The table lists the volume per atom and density of 13 crystals that contain phosphorus, calculated with LAK in VASP. The mean atomic mass needs no calculation of the crystal. The formula gives it.

| crystal | structure | volume per atom (Å³) | mean atomic mass (u) | density (g/cm³) |
|---|---|---|---|---|
| TaP | I4_1md | 16.10 | 106 | 10.9 |
| Ru4AsP | P4mm | 14.68 | 85 | 9.6 |
| In4SbAs2P | P-42m | 30.91 | 95 | 5.1 |
| AlGaIn4As2P4 | Cm | 25.63 | 69 | 4.5 |
| Ga5As2P3 | I-4m2 | 22.12 | 59 | 4.4 |
| YP | rock salt | 23.54 | 60 | 4.2 |
| GaP | R-3m | 21.24 | 50 | 3.9 |
| NbPO5 | C2/c | 12.64 | 29 | 3.8 |
| Zr4P4C | I4/mmm | 24.82 | 56 | 3.7 |
| VPO5 | C2/c | 11.21 | 23 | 3.4 |
| Al2GaInP4 | Pm | 22.21 | 45 | 3.4 |
| MgSiAsP | R3m | 22.84 | 40 | 2.9 |
| AlBP2 | Pmn2_1 | 15.98 | 25 | 2.6 |

Where the mean atomic mass is higher, the density tends to be higher as well. The tendency does not hold for Al2GaInP4 against NbPO5. With a mean atomic mass of 45 u against 29 u, Al2GaInP4 still has a density of 3.4 g/cm³, which is lower than the 3.8 g/cm³ of NbPO5. Although Al2GaInP4 has heavier atoms than NbPO5, its volume per atom is 22.21 Å³ against 12.64 Å³. As density is mean atomic mass over volume per atom, this makes Al2GaInP4 the less dense. The density ranges from 2.6 g/cm³ for AlBP2 to 10.9 g/cm³ for TaP.